**Calculated band gaps of crystals of four elements**

The table below gives calculated band gaps for 9 crystals of four elements, obtained with HSE06 as implemented in the unnamed plane-wave code. Before these calculations, all geometries had been optimised using PBE. Mean atomic mass depends only on the formula, so it is listed as given rather than computed.

```
crystal	structure	mean atomic mass (u)	band gap (eV)
Sc2TaNbO8	P2	41	5.2
Zr2HfTiO8	Pmm2	45	3.8
Cs2TlMoF6	Fm-3m	68	3.7
YSc4AlN6	C2	32	1.3
Al2GaInSb4	P-4m2	91	1.0
GaInAs2N4	P3m1	49	0.0
ZrHfCrN3	P3m1	61	0.0
VMnB2O6	R-3	22	0.0
TiWCN	P3m1	64	0.0
```

The mean band gap is 0.3 eV for the 4 crystals that contain nitrogen and 2.7 eV for those that do not. Sorting by band gap does not bring the values of mean atomic mass into any recognisable order.